## Crystals of space group Cm that contain phosphorus compared by mean nearest-neighbour distance and formation energy

I calculated the mean nearest-neighbour distance and formation energy for 10 crystals of space group Cm that contain phosphorus with PET-OMat-S, using UPET, and put the results in the table below.

| crystal | mean nearest-neighbour distance (Å) | formation energy (eV/atom) |
|---|---|---|
| Al2GaSbP2 | 2.431 | −0.3752 |
| Al3GaB2As5P | 2.242 | −0.1600 |
| Ga5As3P2 | 2.427 | −0.3614 |
| TaNbP2 | 2.544 | −0.9556 |
| AlGa3Au2P6 | 2.371 | −0.1875 |
| BiPSe4 | 2.460 | 0.0015 |
| Al4AsP3 | 2.395 | −0.5836 |
| GaIn2As2P | 2.494 | −0.2646 |
| Ga4Sb2AsP | 2.500 | −0.2243 |
| Y2In3BP6 | 2.410 | −0.3898 |

The largest mean nearest-neighbour distance here belongs to TaNbP2, at 2.544 Å. The smallest mean nearest-neighbour distance belongs to Al3GaB2As5P, at 2.242 Å. As far as this table goes, the mean nearest-neighbour distance doesn't follow the formation energy in any consistent way.